**Crystals of space group Pm: formation energies**

The table below lists the formation energies of 13 crystals of space group Pm, calculated with PBEsol in VASP 6.6.1. The mean atomic mass in the table is not a calculated result. It follows directly from the formula.

| crystal | formation energy (eV/atom) | mean atomic mass (u) |
|---|---|---|
| FePt3B4 | −0.0652 | 86 |
| Ti4W3MoSi8 | −0.4667 | 66 |
| Al2Co5Cu3 | 0.0626 | 54 |
| InAg9AuSb | −0.0285 | 117 |
| Ga3In3Sb2As4 | −0.1550 | 91 |
| Ti7CoSi8 | −0.7397 | 39 |
| Li6VPO8 | −2.4584 | 16 |
| CoNiSiGe | −0.4653 | 55 |
| SiGe6Sn | 0.0550 | 73 |
| Al2In2As3P | −0.3121 | 67 |
| Co2Sb2PS | −0.4165 | 71 |
| Al2Ga2InAs3P2 | −0.3533 | 59 |
| CuAg2Ir9 | 0.1885 | 167 |

Of all the crystals listed, CuAg2Ir9 comes out with the highest formation energy (0.1885 eV/atom), while Li6VPO8 has the lowest (−2.4584 eV/atom). The formation energy mostly rises along with the mean atomic mass. Co2Sb2PS does not fit this tendency. Its mean atomic mass is higher than that of Al2Co5Cu3 (71 u against 54 u), yet its formation energy is lower (−0.4165 eV/atom against 0.0626 eV/atom). The 4 crystals that contain phosphorus have a mean formation energy of −0.8851 eV/atom, the others one of −0.1794 eV/atom.